# Formation energies computed for crystals of space group Immm that contain silicon

For 7 crystals of space group Immm that contain silicon we compute the formation energies with PBEsol, using SIESTA, and collect the results in the table below. The mean atomic mass does not come from the calculations. It follows directly from the formula.

| crystal | mean atomic mass (u) | formation energy (eV/atom) |
|---|---|---|
| NiPd2Si6 | 48.89 | −0.3085 |
| HfNbSi2 | 81.89 | −0.5086 |
| Co2Ni3Si10 | 38.32 | −0.5174 |
| Co3Ni2Si10 | 38.34 | −0.5295 |
| ZrNbSi2 | 60.08 | −0.5382 |
| TiNbSi2 | 49.24 | −0.5528 |
| WMo3Si8 | 58.03 | −0.5624 |

The formation energy does not follow the mean atomic mass in any evident way here. We see a steady rise in the formation energy when a single element moves down its group: TiNbSi2 −0.5528 eV/atom, ZrNbSi2 −0.5382 eV/atom, HfNbSi2 −0.5086 eV/atom.